The following table gives calculated values of density of states near the Fermi level and maximum atomic spin moment for 10 point defects in crystals that contain palladium. The calculations were carried out in VASP 6.6.1 at the r2SCAN level. The crystal structures were taken from an earlier relaxation with PBE.

```
crystal       crystal structure                                            defect  DOS within 0.4 eV of the Fermi level (states/eV per atom)  max. spin moment of an atom (μB)
Ni3Pd                    P4/mmm                                            25% Ag                                                       1.21                              0.83
Ni2Pd                    I4/mmm                        Au-doped, cell of 27 atoms                                                       1.11                              0.87
NiPd                       R-3m                                            25% Cd                                                       0.88                              0.98
CdPd5Se                  P4/mmm                        Co-doped, cell of 28 atoms                                                       0.47                              2.46
Co5Pd                     P-6m2                                            20% Fe                                                       0.80                              2.92
Fe6PdPt                  P4/mmm                        Pb-doped, cell of 32 atoms                                                       0.88                              3.02
PdPt                     P4/mmm  25% Fe, −0.75% biaxial strain in the (001) plane                                                       1.05                              3.56
MnFe2Ni7Pd2                  Pm                                          14.3% Al                                                       0.59                              3.81
Fe3Ni4Pd2Pt3               Pmm2                                            25% Mn                                                       0.66                              3.92
MnPd                  CsCl type                        Zn-doped, cell of 32 atoms                                                       0.46                              4.19
```

Of all the crystals listed, Ni3Pd with 25% Ag shows the highest density of states near the Fermi level (1.21 states/eV per atom) and Zn-doped MnPd the lowest (0.46 states/eV per atom). As a rule, though not without exceptions, the crystals with a larger maximum atomic spin moment are those with a lower density of states near the Fermi level. One pair that departs from this trend is PdPt with 25% Fe and Co-doped CdPd5Se. Although the maximum atomic spin moment of PdPt with 25% Fe is larger (3.56 μB compared with 2.46 μB), its density of states near the Fermi level of 1.05 states/eV per atom is higher than the 0.47 states/eV per atom found for Co-doped CdPd5Se.